Energy above the bulk, layer spacing and minimum direct gap for a set of sheets that contain indium

Listed here are 15 sheets that contain indium together with their energy above the bulk, layer spacing and minimum direct gap. The calculations used r2SCAN+D3(BJ) as implemented in the unnamed plane-wave code.

```
crystal           form  energy above the bulk (J/m²)  layer spacing (Å)  minimum direct gap (eV)
InSbTe2Se     2 layers                         0.357              10.00                      0.5
In2Bi2Sb2Te9  2 layers                         0.321              10.33                      0.6
InSbSe3       2 layers                         0.337               9.52                      1.0
GaInTeSe      3 layers                         0.283               8.47                      1.0
GaInTe2       2 layers                         0.245               8.77                      1.3
Ga3In3Te4Se2  2 layers                         0.242               7.67                      1.4
In2SeS        3 layers                         0.265               8.33                      1.4
InTe          2 layers                         0.237               8.97                      1.5
InSbS         4 layers                         0.326               5.61                      1.5
In4TeSeS2     2 layers                         0.237               8.60                      1.6
Ga3InSe4      3 layers                         0.267               8.14                      1.6
GaIn2Se3      2 layers                         0.263               8.33                      1.7
GaInSe2       3 layers                         0.370               4.99                      2.0
Ga4In2SeS5    2 layers                         0.277               8.02                      2.0
AlIn3Se4      2 layers                         0.364               5.03                      2.1
```

- As a rule, the entries with a larger minimum direct gap are those with a smaller layer spacing.
- The trend does not hold for In4TeSeS2 and Ga3In3Te4Se2. Although the minimum direct gap of In4TeSeS2 is larger (1.6 eV versus 1.4 eV), its layer spacing is larger (8.60 Å versus 7.67 Å).
- Averaged over the 4 crystals that contain antimony, the minimum direct gap is 0.9 eV. The remaining crystals average 1.6 eV.
- AlIn3Se4 and InSbTe2Se mark the two ends of the range in minimum direct gap, with 2.1 eV and 0.5 eV.